The table covers 6 point defects in crystals that contain gallium. For each one it lists the defect formation energy and maximum atomic spin moment, as calculated in ABINIT with PBEsol.

| crystal | crystal structure | defect | defect formation energy (eV) | max. spin moment of an atom (μB) |
|---|---|---|---|---|
| AlGaO3 | R32 | Al vacancy, cell of 39 atoms | 12.25 | 0.30 |
| ScAl2GaO6 | R3 | Ga vacancy, cell of 39 atoms | 8.88 | 0.32 |
| Al2GaP3 | P3m1 | Al vacancy (site 1 of 2), cell of 23 atoms | 4.87 | 0.16 |
| Ga5Sb2AsP2 | Cm | Ga-on-Sb antisite (site 2 of 2), cell of 30 atoms | 1.15 | 0.01 |
| GaAl3N4 | Pm-3m | N interstitial, cell of 33 atoms | 4.88 | 0.29 |
| YAl2GaN4 | P-42m | Y vacancy, cell of 31 atoms | 8.06 | 0.32 |

Of all the crystals listed, the Al vacancy in AlGaO3 has the highest defect formation energy (12.25 eV) and the Ga-on-Sb antisite in Ga5Sb2AsP2 the lowest (1.15 eV). In most cases, going to a crystal with a higher defect formation energy also brings a larger maximum atomic spin moment. A counterexample is the Al vacancy in AlGaO3, which has a higher defect formation energy than the Y vacancy in YAl2GaN4 (12.25 eV against 8.06 eV) and still a maximum atomic spin moment that is smaller (0.30 μB against 0.32 μB). A similar defect formation energy does not mean a similar maximum atomic spin moment. For the Al vacancy in Al2GaP3 the values are 4.87 eV and 0.16 μB, for the N interstitial in GaAl3N4 they are 4.88 eV and 0.29 μB.